## Calculated band gaps for crystals that contain tin

Using SIESTA with LDA+U, we obtained the band gaps of 16 crystals that contain tin, listed in the table below. All crystals entered the calculations in structures previously relaxed with PBEsol. The mean atomic mass is not a result of the calculations. It follows directly from the formula.

| crystal | mean atomic mass (u) | band gap (eV) |
|---|---|---|
| Mg4TiSnO8 (P2/m) | 27.98 | 3.093 |
| Mg4GeSnO8 (P2/m) | 29.75 | 2.983 |
| Si2SnO6 (C222) | 30.10 | 3.211 |
| Mg4ZrSnO8 (P2/m) | 31.08 | 3.402 |
| Mg2TiSnO6 (R3) | 31.12 | 3.228 |
| Ca2TiSnO6 (Pmm2) | 34.27 | 2.617 |
| Mg4HfSnO8 (P2/m) | 37.32 | 3.420 |
| SnSiO3 (R32) | 38.96 | 0.000 |
| HfSi2SnO8 (I-4m2) | 40.11 | 2.565 |
| SnO2 (P3_221) | 50.24 | 1.636 |
| Ba2TiSnO6 (Pmm2) | 53.72 | 1.750 |
| Hf3SnO8 (Amm2) | 65.18 | 2.835 |
| Ti2SnPb3O9 (Pmm2) | 65.34 | 1.915 |
| TiSnPb2O6 (P4/mmm) | 67.70 | 2.117 |
| TiSnPb2O6 (Pmm2) | 67.70 | 1.931 |
| BaSn2PbO6 (I4mm) | 67.79 | 0.667 |

The band gap is largest for Mg4HfSnO8 at 3.420 eV and smallest for SnSiO3 at 0.000 eV. The table shows a tendency for the band gap to drop as the mean atomic mass rises. TiSnPb2O6 (P4/mmm) and SnSiO3 go against this tendency. TiSnPb2O6 (P4/mmm) has the higher mean atomic mass (67.70 u against 38.96 u), yet its band gap, 2.117 eV, is larger than that of SnSiO3, 0.000 eV. Each step in Mg4TiSnO8 3.093 eV, Mg4ZrSnO8 3.402 eV, Mg4HfSnO8 3.420 eV takes one element one period further down its group, and each step raises the band gap.